# Summary of work function and net spin moment per atom across films with (111) faces

Entries: 9 films with (111) faces. Columns: work function and net spin moment per atom, as calculated with r2SCAN in VASP. Relaxation was done separately, with PBEsol, ahead of these calculations.

| crystal | crystal structure | film | work function (eV) | net moment per atom (μB) |
|---|---|---|---|---|
| Co3Pt(111) | Cu3Au type | 6.2 Å | 5.02 | 1.56 |
| MnPt3(111) | – | 9 Å, Mn at the surface | 5.15 | 1.18 |
| Ni(111) | fcc | 4.0 Å | 5.01 | 0.79 |
| CrAu3(111) | Cu3Au type | 9.3 Å | 4.89 | 1.16 |
| Fe(111) | – | 7 Å, Fe at the surface | 3.65 | 2.70 |
| FePt3(111) | Cu3Au type | 6.7 Å | 5.31 | 1.14 |
| Fe3Pt(111) | Cu3Au type | 6.4 Å | 4.93 | 2.32 |
| Ni2Au3(111) | – | 12 Å, Ni at the surface | 4.86 | 0.32 |
| Fe3Ni(111) | Cu3Au type | 8.0 Å | 5.08 | 2.29 |

The net spin moment per atom ranges from 0.32 μB for Ni2Au3(111) to 2.70 μB for Fe(111). The net spin moment per atom and the work function show no clear relation in this table. Crystals that contain iron, 4 in all, show a mean net spin moment per atom of 2.11 μB. For the others the mean is 1.00 μB.